This table lists the work function, mean nearest-neighbour distance and surface energy of 9 films with (001) faces that contain phosphorus, calculated with PBEsol in the unnamed code.

| crystal | crystal structure | film | work function (eV) | mean nearest-neighbour distance (Å) | surface energy (J/m²) |
|---|---|---|---|---|---|
| NbNi4P2(001) | P4_2/mnm | 8.8 Å | 4.8 | 2.2539 | 2.37 |
| ZrVP(001) | Pnma | 3.9 Å | 3.9 | 2.4636 | 2.51 |
| ZrRuP(001) | Pnma | 3.6 Å | 3.4 | 2.3949 | 2.37 |
| YP(001) | rock salt | 8.4 Å | 3.8 | 2.7613 | 0.86 |
| NiP2(001) | Pa-3 | 13.5 Å | 5.0 | 2.1801 | 1.25 |
| CuPSe(001) | Pnma | 5.4 Å | 4.9 | 2.1796 | 1.00 |
| YP5(001) | P2_1/m | 10.3 Å | 3.8 | 2.2851 | 1.48 |
| InP(001) | rock salt | 10.9 Å | 4.7 | 2.6825 | 0.45 |
| MgCu4P2(001) | P4_2/mnm | 3.7 Å | 4.1 | 2.2548 | 0.98 |

The work function and the mean nearest-neighbour distance broadly move in opposite directions: where the work function is larger, the mean nearest-neighbour distance is usually smaller. InP(001) and YP5(001) run against the tendency: with a work function of 4.7 eV against 3.8 eV, InP(001) has the larger work function, whereas its mean nearest-neighbour distance, 2.6825 Å against 2.2851 Å, is larger. NiP2(001) shows the largest work function in the set, 5.0 eV, while ZrRuP(001) shows the smallest, 3.4 eV.